Each row of the table corresponds to one of 8 crystals of space group Imm2 and gives its Debye temperature, minimum optical phonon frequency, isotopically pure lattice thermal conductivity at 300 K and mean nearest-neighbour distance. The values were calculated with PET-OMAD-S using UPET.

\begin{tabular}{lrrrr}
\hline
crystal & elastic Debye temperature (K) & min. optical phonon at Γ (cm⁻¹) & lattice thermal conductivity at 300 K, single isotopes (W/(m K)) & mean nearest-neighbour distance (Å) \\
\hline
Si9Pb & 404.7 & 52.21 & 20.61 & 2.374 \\
Al5Sb3As2 & 307.2 & 57.01 & 27.15 & 2.528 \\
Al2InAs3 & 300.5 & 59.87 & 17.83 & 2.482 \\
ZnCd2S3 & 253.8 & 52.87 & 12.37 & 2.390 \\
MgCd2S3 & 237.6 & 51.33 & 9.12 & 2.470 \\
In5Sb3As2 & 206.2 & 38.62 & 7.67 & 2.697 \\
Cd2HgSeS2 & 178.0 & 27.85 & 1.85 & 2.546 \\
ZnCdHgTe3 & 162.0 & 24.69 & 1.42 & 2.731 \\
\hline
\end{tabular}

Among the crystals listed, the highest Debye temperature belongs to Si9Pb (404.7 K) and the lowest Debye temperature to ZnCdHgTe3 (162.0 K). Looking at the Debye temperature and the isotopically pure lattice thermal conductivity at 300 K side by side, the two tend to increase together: a higher Debye temperature mostly comes with a higher isotopically pure lattice thermal conductivity at 300 K. An example that runs the other way is Si9Pb, whose Debye temperature of 404.7 K is higher than the 307.2 K of Al5Sb3As2, while its isotopically pure lattice thermal conductivity at 300 K, 20.61 W/(m K), is lower than the 27.15 W/(m K) found for Al5Sb3As2. Splitting the table into the 4 crystals that contain cadmium and all others gives mean Debye temperatures of 207.8 K and 304.6 K, respectively.